The table gives density and mean nearest-neighbour distance for 9 crystals of space group P4mm that contain tungsten, calculated with PBE in VASP.

```
crystal     density (g/cm³)  mean nearest-neighbour distance (Å)
Au3Pt3W2              19.35                                2.783
TiPtRuW               14.03                                2.601
Ta3Cr3W2N4            13.56                                2.113
Hf2WMoN4              13.15                                2.189
TiCu2W                10.43                                2.625
WMoSi3Ge               8.59                                2.611
WTeO6                  6.08                                1.906
WSeO6                  5.28                                1.729
WSO6                   5.11                                1.611
```

Mean nearest-neighbour distance ranges from 1.611 Å for WSO6 to 2.783 Å for Au3Pt3W2. A larger mean nearest-neighbour distance tends to go with a higher density, though not without exceptions. An exception is WMoSi3Ge. Its mean nearest-neighbour distance, 2.611 Å, is larger than that of Ta3Cr3W2N4, 2.113 Å, but its density, 8.59 g/cm³, is lower than the 13.56 g/cm³ of Ta3Cr3W2N4. For WSO6 1.611 Å, WSeO6 1.729 Å, WTeO6 1.906 Å, which differ only in one element from the same group, the mean nearest-neighbour distance rises steadily.